**Calculated mean nearest-neighbour distance and in-plane Young's modulus of sheets that contain hafnium**

For 13 sheets that contain hafnium, the mean nearest-neighbour distance and in-plane Young's modulus were calculated with r2SCAN using the unnamed code, and the values are given below.

| crystal | mean nearest-neighbour distance (Å) | in-plane Young's modulus (N/m) |
|---|---|---|
| HfTeSe | 2.7475 | 61.68 |
| ZrHf2Se6 | 2.6777 | 71.41 |
| HfTiS4 | 2.4607 | 84.75 |
| HfTiTe4 | 2.8142 | 47.52 |
| ZrHf2Se4S2 | 2.6034 | 74.52 |
| ZrHfP2Cl2 | 2.5688 | 59.50 |
| HfTiSe4 | 2.5938 | 70.42 |
| ZrHf2SeS5 | 2.5624 | 80.46 |
| ZrHf2S6 | 2.5497 | 82.63 |
| ZrHf2Se3S3 | 2.5889 | 76.38 |
| Hf3SnS8 | 2.5549 | 74.47 |
| HfTeS | 2.6632 | 66.84 |
| HfSe2 | 2.6752 | 73.55 |

Where the mean nearest-neighbour distance is larger, the in-plane Young's modulus is mostly lower. This tendency is not followed by HfSe2 and ZrHfP2Cl2. Although HfSe2 has the larger mean nearest-neighbour distance (2.6752 Å, compared with 2.5688 Å for ZrHfP2Cl2), its in-plane Young's modulus of 73.55 N/m is higher than the 59.50 N/m of ZrHfP2Cl2.